The following table contains calculated values: the change in volume per atom and substitution energy of 6 tin-doped crystals that contain antimony, obtained with LDA in VASP 6.6.1.

| crystal | crystal structure | defect | change in volume (%) | substitution energy (eV) |
|---|---|---|---|---|
| GaInSbAs | R3m | Sn-doped, +1.5% biaxial strain in the (0001) plane, cell of 28 atoms | 1.0 | 0.33 |
| La2Sb | I4/mmm | Sn-doped, cell of 30 atoms | 0.3 | 0.95 |
| La3Si3Sb | P-6m2 | Sn-doped, cell of 28 atoms | −0.1 | 0.09 |
| Ga3Sb2As | P3m1 | Sn-doped, +3% biaxial strain in the (0001) plane, cell of 24 atoms | 0.3 | 0.62 |
| AlInSbAs | P3m1 | Sn-doped, cell of 36 atoms | −0.4 | 0.51 |
| GaInSb2 | R3m | Sn-doped, cell of 28 atoms | −0.4 | 0.47 |

For this set, the change in volume per atom and the substitution energy appear to be unrelated. Here the defects are neutral, and the energies are for atoms exchanged with the pure elements.